The defect formation energy, outward shift of the neighbours and gap between filled and empty levels given here for 7 point defects in crystals that contain tin were obtained by calculation, with PBE as the method and the unnamed code as the code.

| crystal | crystal structure | defect | defect formation energy (eV) | mean outward shift of neighbours (Å) | gap between filled and empty levels (eV) |
|---|---|---|---|---|---|
| Cs2SnCl6 | Fm-3m | Sn vacancy, cell of 35 atoms | 6.8 | −0.377 | 0.8 |
| Hf2SiSnO8 | I-4m2 | Hf vacancy (4-fold site), cell of 47 atoms | 16.4 | −0.126 | 0.0 |
| GeSnSb2Te5 | Cm | Sb vacancy (site 1 of 2), cell of 35 atoms | 1.0 | 0.138 | 0.0 |
| Zr2Sn2SeS7 | Cm | Sn-on-S antisite (site 2 of 5), cell of 24 atoms | 0.4 | 0.149 | 0.0 |
| Sn2SeS3 | – | Sn-on-Se antisite, sheet, cell of 36 atoms | 1.1 | 0.155 | 0.6 |
| SiGe4Sn3 | Cm | Sn-on-Si antisite, −0.5% biaxial strain in the (11-20) plane, cell of 32 atoms | −0.3 | 0.163 | 0.0 |
| ZrSnSe2S2 | – | S vacancy, sheet, cell of 35 atoms | 0.3 | 0.466 | 0.0 |

For most pairs of crystals in the table, the one whose outward shift of the neighbours is larger has the lower defect formation energy. The comparison between the Hf vacancy in Hf2SiSnO8 and the Sn vacancy in Cs2SnCl6 departs from this pattern, since the Hf vacancy in Hf2SiSnO8 has the larger outward shift of the neighbours, −0.126 Å against −0.377 Å, while its defect formation energy is higher, 16.4 eV against 6.8 eV.

Averaged over the 3 crystals that contain sulfur, the defect formation energy is 0.6 eV. For the rest of the table the mean is 6.0 eV. Of the crystals in the table, the Hf vacancy in Hf2SiSnO8 has the highest defect formation energy, at 16.4 eV, and the Sn-on-Si antisite in SiGe4Sn3 the lowest defect formation energy, at −0.3 eV.